Given below are minimum direct gap, Debye temperature and mean nearest-neighbour distance of 12 crystals of two elements, as calculated with AM05 using Quantum ESPRESSO. The mean atomic mass column is fixed by composition and is not a result of the calculations.

\begin{tabular}{lrrrrr}
\hline
crystal & structure & minimum direct gap (eV) & mean atomic mass (u) & elastic Debye temperature (K) & mean nearest-neighbour distance (Å) \\
\hline
HfO2 & fluorite & 3.8 & 70.2 & 496 & 2.1801 \\
ZrO2 & fluorite & 3.8 & 41.1 & 632 & 2.1933 \\
SrO & zinc blende & 3.5 & 51.8 & 237 & 2.4093 \\
BP & zinc blende & 3.3 & 20.9 & 1065 & 1.9587 \\
SrO & rock salt & 3.3 & 51.8 & 433 & 2.5678 \\
AlP & zinc blende & 3.1 & 29.0 & 537 & 2.3743 \\
SrO & P6\_3/mmc & 2.8 & 51.8 & 303 & 2.4560 \\
GaP & zinc blende & 1.8 & 50.3 & 433 & 2.3607 \\
WO3 & ReO3 type & 1.6 & 58.0 & 599 & 1.9063 \\
InP & zinc blende & 0.6 & 72.9 & 296 & 2.5531 \\
WO3 & P4/nmm & 0.6 & 58.0 & 512 & 1.8327 \\
GaAs & zinc blende & 0.4 & 72.3 & 335 & 2.4546 \\
\hline
\end{tabular}

The highest Debye temperature is found for BP (1065 K), the lowest for SrO (zinc blende) (237 K). A tendency is seen: as the mean nearest-neighbour distance rises, the Debye temperature mostly falls. The trend is not followed by SrO (rock salt) and SrO (zinc blende). The mean nearest-neighbour distance of SrO (rock salt) is larger (2.5678 Å, against 2.4093 Å for SrO (zinc blende)), while the Debye temperature of SrO (rock salt), at 433 K, is higher than the 237 K of SrO (zinc blende). One more exception concerns ZrO2 and WO3 (P4/nmm). The mean nearest-neighbour distance is larger for ZrO2 (2.1933 Å) than for WO3 (P4/nmm) (1.8327 Å), while the Debye temperature of ZrO2 (632 K) is higher than that of WO3 (P4/nmm) (512 K). The Debye temperature decreases at each step down the group: BP 1065 K, AlP 537 K, GaP 433 K, InP 296 K.